Crystals that contain manganese: calculated Poisson's ratio, bulk modulus and Debye temperature

The Poisson's ratio, bulk modulus and Debye temperature given below for 10 crystals that contain manganese come from calculations with SevenNet-l3i5 in SevenNet.

| crystal | structure | Poisson's ratio | bulk modulus (GPa) | elastic Debye temperature (K) |
|---|---|---|---|---|
| Mn4Hg2TeSe5 | P3m1 | 0.3992 | 43 | 143.22 |
| MnFePt6 | Fm-3m | 0.3336 | 243 | 307.08 |
| MnCdTe2 | R3m | 0.3661 | 38 | 152.41 |
| MnCoIr | Imma | 0.2842 | 160 | 354.55 |
| Li4VMnCo2P4 | I-42m | 0.2671 | 74 | 454.36 |
| MnCoB8 | P2/m | 0.2644 | 204 | 854.40 |
| Mn8Ru4Si3Ge | P-43m | 0.4095 | 219 | 327.04 |
| NaMn2InS4 | I-42m | 0.3897 | 47 | 217.60 |
| MnFeCo3Ni3 | P4mm | 0.2455 | 131 | 449.09 |
| MnFe2CoB2 | Cmm2 | 0.3183 | 247 | 586.37 |

The Debye temperature and the Poisson's ratio broadly move in opposite directions: a higher Debye temperature usually comes with a lower Poisson's ratio. A counterexample is Mn8Ru4Si3Ge, whose Debye temperature (327.04 K) is higher than that of MnCdTe2 (152.41 K) but whose Poisson's ratio (0.4095) is higher than the value for MnCdTe2 (0.3661). The same holds for MnFe2CoB2 relative to MnFeCo3Ni3, where the Debye temperature is higher for MnFe2CoB2 (586.37 K versus 449.09 K) while the Poisson's ratio is higher for MnFe2CoB2, at 0.3183 against 0.2455.